Calculations with r2SCAN in VASP provided the minimum direct gaps of 11 crystals of space group R-3m, which are presented in the following table. The mean atomic mass requires no calculation of the kind reported here, since it is fixed by the chemical formula.

| crystal | mean atomic mass (u) | minimum direct gap (eV) |
|---|---|---|
| Pb8Te4SeS3 | 146 | 0.9 |
| LiSbSe2 | 72 | 0.9 |
| CuAsF4 | 36 | 0.9 |
| CuBiCl4 | 69 | 1.0 |
| LiBiSe2 | 93 | 1.4 |
| LiAsSe2 | 60 | 1.4 |
| Mg3ZnSe4 | 57 | 1.8 |
| B6O | 12 | 2.1 |
| Y2GaInN4 | 52 | 2.3 |
| Mg2NCl | 25 | 3.1 |
| MgO | 20 | 5.0 |

In the sequence LiAsSe2 1.4 eV, LiSbSe2 0.9 eV, LiBiSe2 1.4 eV, only one element changes, descending one group of the periodic table, and the minimum direct gap rises at some steps and falls at others. On the whole, a larger minimum direct gap is accompanied by a lower mean atomic mass. LiBiSe2 and CuAsF4 go against this tendency. LiBiSe2 has the larger minimum direct gap of the two (1.4 eV against 0.9 eV). Yet its mean atomic mass is higher: 93 u against 36 u. Mg2NCl and B6O likewise do not follow the tendency. Mg2NCl shows the larger minimum direct gap, 3.1 eV compared with 2.1 eV for B6O, but its mean atomic mass, 25 u, is higher than the 12 u of B6O. Of the crystals in the table, 3 contain magnesium. Their minimum direct gap averages 3.3 eV, against 1.4 eV for the others.